Listed here are 11 crystals of space group R3m that contain oxygen together with their volume per atom, band gap and density, which were computed with rev-vdW-DF2 using CP2K. Unlike the other columns, the mean atomic mass is derived from the formula rather than calculated.

| crystal | volume per atom (Å³) | mean atomic mass (u) | band gap (eV) | density (g/cm³) |
|---|---|---|---|---|
| ScAlO3 | 10.52 | 23.99 | 4.0 | 3.78 |
| SrTiO3 | 12.17 | 36.70 | 2.0 | 5.01 |
| ScGaO3 | 11.83 | 32.54 | 1.9 | 4.57 |
| ScZnInO4 | 12.97 | 41.31 | 1.7 | 5.29 |
| LuGaO3 | 12.98 | 58.54 | 1.2 | 7.49 |
| PtSO | 17.08 | 81.05 | 1.1 | 7.88 |
| WO2 | 11.35 | 71.95 | 1.0 | 10.53 |
| PdSO | 16.31 | 51.49 | 0.5 | 5.24 |
| GaInO3 | 12.59 | 46.51 | 0.2 | 6.13 |
| NiSO | 13.45 | 35.58 | 0.0 | 4.39 |
| BaZrO2 | 20.76 | 65.14 | 0.0 | 5.21 |

- At one end of the range stands BaZrO2, whose volume per atom of 20.76 Å³ is the largest in the table, and at the other end ScAlO3, with 10.52 Å³.
- In general, a larger band gap goes along with a smaller volume per atom in this set.
- The tendency does not hold for every pair. ScZnInO4 has the larger band gap (1.7 eV against 1.0 eV for WO2), yet its volume per atom of 12.97 Å³ is larger than that of WO2, at 11.35 Å³.